## Minimum direct gap and mean nearest-neighbour distance of crystals of space group P3m1 from calculation

Calculations with LDA in GPAW provided the minimum direct gap and mean nearest-neighbour distance of the 9 crystals of space group P3m1 listed here. The mean atomic mass is not a calculated result but follows directly from the formula.

```
crystal	minimum direct gap (eV)	mean nearest-neighbour distance (Å)	mean atomic mass (u)
MgHgSe2	0.3	2.57	95.71
Mo2Te2SeS	1.1	2.53	93.02
Zn3Te2Se	0.6	2.50	88.39
ZnCd2S3	1.1	2.39	64.40
SiSeS	1.4	2.36	46.37
Ga4SeS3	1.3	2.36	56.76
Zn3SeS2	1.6	2.30	56.54
HfZnN2	2.8	1.99	67.97
In3BN4	0.3	1.91	51.41
```

In this set, In3BN4 has the smallest mean nearest-neighbour distance, 1.91 Å, and MgHgSe2 the largest, 2.57 Å. Crystals with a larger mean nearest-neighbour distance mostly have a higher mean atomic mass as well. The tendency fails for SiSeS and HfZnN2. Although SiSeS has the larger mean nearest-neighbour distance, 2.36 Å against 1.99 Å, its mean atomic mass of 46.37 u is lower than the 67.97 u of HfZnN2.